## Band gap and effective hole mass of crystals of three elements

Band gap and effective hole mass of 6 crystals of three elements, from PBE calculations in SIESTA 5.4.2. The structures used had been relaxed with LDA. Band gaps from PBE are usually smaller than measured ones.

```
crystal,structure,band gap (eV),hole mass (mₑ)
ScAlO3,R3c,4.8,1.108
LuTaO4,Pc,3.6,2.634
LuTaO4,P-4m2,2.0,1.397
YNbO4,P-4m2,1.7,1.362
MgPbS2,R3m,1.2,0.687
PbSnS2,R3m,0.7,0.597
```

Band gap is largest for ScAlO3 (4.8 eV) and smallest for PbSnS2 (0.7 eV). Crystals with a larger band gap mostly have a larger effective hole mass. An exception is ScAlO3: its band gap is larger than that of LuTaO4 (P-4m2) (4.8 eV against 2.0 eV), yet its effective hole mass is smaller (1.108 mₑ against 1.397 mₑ).